Exercise: electron affinity, band gap and mean nearest-neighbour distance for a set of films with (11-20) faces

The table below lists the electron affinity, band gap and mean nearest-neighbour distance of 14 films with (11-20) faces, all calculated with PBEsol in VASP.

| crystal | crystal structure | film | electron affinity (eV) | band gap (eV) | mean nearest-neighbour distance (Å) |
|---|---|---|---|---|---|
| LiScS2(11-20) | P-6m2 | 13.0 Å | 3.705 | 1.357 | 2.465 |
| GaP(11-20) | wurtzite | 11.5 Å | 3.971 | 1.416 | 2.326 |
| ZnHgTeSe(11-20) | P3m1 | 6.5 Å | 4.155 | 1.363 | 2.499 |
| MnZnTe2(11-20) | R3m | 8.7 Å | 4.526 | 0.185 | 2.613 |
| AlGa4As3P2(11-20) | R3m | 5.9 Å | 5.000 | 0.221 | 2.383 |
| MgGeN2(11-20) | R3m | 8.0 Å | 4.263 | 0.717 | 1.856 |
| Li2TaNbO6(11-20) | R-3 | 5.2 Å | 3.576 | 3.346 | 1.868 |
| NaBiSe2(11-20) | R3m | 7.4 Å | 3.672 | 1.475 | 2.671 |
| CdSe(11-20) | wurtzite | 6.4 Å | 4.087 | 1.764 | 2.589 |
| Al2InP3(11-20) | P3m1 | 5.9 Å | 5.020 | 0.527 | 2.371 |
| In4CdP4Se(11-20) | R3m | 6.3 Å | 4.599 | 0.656 | 2.522 |
| ZnS(11-20) | wurtzite | 5.7 Å | 3.409 | 2.809 | 2.264 |
| InBP2(11-20) | P3m1 | 7.2 Å | 4.306 | 0.532 | 2.086 |
| In5As4P(11-20) | R3m | 4.3 Å | 3.623 | 1.539 | 2.560 |

Crystals with a larger electron affinity tend, on the whole, to have a smaller band gap. This does not hold for every pair. Although the electron affinity of CdSe(11-20) (4.087 eV) is larger than that of LiScS2(11-20) (3.705 eV), the band gap of CdSe(11-20) is larger: 1.764 eV against 1.357 eV. The largest band gap in the table belongs to Li2TaNbO6(11-20), at 3.346 eV, and the smallest to MnZnTe2(11-20), at 0.185 eV. If we group together the 6 crystals that contain phosphorus, their band gaps average 0.815 eV. The other crystals average 1.627 eV.